Birefringence, formation energy and mean nearest-neighbour distance of crystals that contain oxygen

In this section we compare 13 crystals that contain oxygen. With PBEsol in the unnamed code, we calculate their birefringence, formation energy and mean nearest-neighbour distance, which the table lists.

```
crystal     structure  birefringence, extraordinary less ordinary index  formation energy (eV/atom)  mean nearest-neighbour distance (Å)
Na2WO4         spinel                                              0.00                     −2.1731                                1.959
SiCO4           P-6m2                                              0.01                     −1.7136                                1.423
Y3AlO6             R3                                             −0.06                     −3.4063                                2.031
ThSn2O6         P-31m                                             −0.05                     −2.4001                                2.104
Zr2GeSnO8         I-4                                             −0.08                     −2.6059                                1.928
BeO          P4_2/mnm                                             −0.02                     −2.7975                                1.617
ThGeO4         I4_1/a                                              0.00                     −2.8384                                1.878
YV2InO8           I-4                                             −0.12                     −2.5526                                1.819
ThO2         I4_1/amd                                              0.07                     −3.7018                                2.290
Ba3SrNb2O9      P-3m1                                             −0.11                     −2.9862                                2.157
LiLaO2       P6_3/mmc                                             −0.28                     −2.7540                                1.941
HfSiO4         I4_1md                                              0.07                     −2.9824                                1.806
SrSnO3           R-3c                                             −0.03                     −2.3165                                2.145
```

Sorting the crystals by mean nearest-neighbour distance does not bring the birefringence into any clear order. With a mean nearest-neighbour distance of 1.928 Å for Zr2GeSnO8 and 1.941 Å for LiLaO2, the two crystals are almost equal in this respect, yet the birefringence is -0.08 for Zr2GeSnO8 and -0.28 for LiLaO2.